The table lists the mean nearest-neighbour distance, density of states near the Fermi level and Fermi velocity of 13 crystals that contain nitrogen, calculated with RPBE in Quantum ESPRESSO.

```
crystal          mean nearest-neighbour distance (Å)  DOS within 0.2 eV of the Fermi level (states/eV per atom)  mean Fermi velocity (×10⁵ m/s)
VN (rock salt)                                  2.07                                                        0.9                             4.2
TaVN (P3m1)                                     2.08                                                        0.5                             4.4
TiN (rock salt)                                 2.14                                                        0.4                             6.9
VWN2 (P-6m2)                                    2.14                                                        0.5                             4.1
MoN (WC type)                                   2.19                                                        0.6                             6.0
WN (WC type)                                    2.21                                                        0.5                             6.8
HfTiN2 (P4/mmm)                                 2.22                                                        0.4                             6.9
ZrMoN2 (P4/mmm)                                 2.24                                                        0.7                             4.7
HfN (rock salt)                                 2.28                                                        0.3                            10.4
HfGeN2 (P4/mmm)                                 2.29                                                        0.4                             6.9
ZrHfN2 (P4/mmm)                                 2.29                                                        0.3                             9.6
ZrN (rock salt)                                 2.31                                                        0.3                             9.9
Zr2TeN (Pmm2)                                   2.55                                                        0.6                             2.8
```

At 10.4 ×10⁵ m/s, the Fermi velocity of HfN is the highest in the set. The Fermi velocity of Zr2TeN, 2.8 ×10⁵ m/s, is the lowest. Crystals with a higher Fermi velocity tend to have a lower density of states near the Fermi level, though not without exception. The tendency does not hold for ZrMoN2 and VWN2. Although ZrMoN2 has a higher Fermi velocity (4.7 ×10⁵ m/s against 4.1 ×10⁵ m/s), its density of states near the Fermi level is higher (0.7 states/eV per atom against 0.5 states/eV per atom). A mean Fermi velocity of 8.4 ×10⁵ m/s is found for the 4 crystals that contain hafnium. The other crystals average 5.5 ×10⁵ m/s. Moving down the group in TiN 6.9 ×10⁵ m/s, ZrN 9.9 ×10⁵ m/s, HfN 10.4 ×10⁵ m/s, the Fermi velocity grows steadily.